We calculated mean nearest-neighbour distance and Poisson's ratio for 8 crystals that contain niobium. The method was r2SCAN, and the program was the unnamed code.

```
crystal  structure  mean nearest-neighbour distance (Å)  Poisson's ratio
NbO2      fluorite                                2.152            0.384
NbMo        P4/mmm                                2.775            0.343
NbN      rock salt                                2.206            0.313
YNbO4         P2/c                                1.968            0.310
TiNbAl2     P4/mmm                                2.821            0.271
Li3NbS4      P-43m                                2.369            0.250
NbAlMoC      P-6m2                                2.307            0.232
Nb3AlC2   P6_3/mmc                                2.306            0.220
```

For the Poisson's ratio, Nb3AlC2 marks the low end of the table and NbO2 the high end. Knowing the mean nearest-neighbour distance of a crystal here says little about its Poisson's ratio.